Minimum direct gaps across a set of crystals that contain oxygen

For 12 crystals that contain oxygen I calculated the minimum direct gaps with BLYP, using SIESTA. The results are in the table. Before these runs, the structures had already been relaxed with PBEsol. The mean atomic mass was not a result of the calculations but followed from the formula.

```
crystal     structure  mean atomic mass (u)  minimum direct gap (eV)
YTaO4            P2/c                 55.64                      4.4
La2ScAlO6        I4/m                 44.58                      3.7
Mg5CdO6          Cmmm                 27.49                      3.6
KLaZr2O6         Amm2                 45.64                      3.5
SrNb2Pb3O9      P-3m1                 69.27                      2.6
SrCaTi2O6       I-42m                 31.94                      2.3
B6O              R-3m                 11.55                      2.3
BaMgZrHfO6       Pmmm                 52.73                      2.2
TiSO5            Pnma                 22.85                      2.2
Li2TaNbO6        Pmm2                 38.37                      1.9
KLaSn2O6       P4/mmm                 51.14                      1.8
SrTi2PbO6        Amm2                 48.65                      1.8
```

I could not see any clear link between the mean atomic mass and the minimum direct gap in these results. For the 3 crystals that contain titanium, the minimum direct gap averaged 2.1 eV, compared with 2.9 eV for the remaining ones.

Whether all of these crystals can be made was not something the calculations could show, and a few exist only on paper.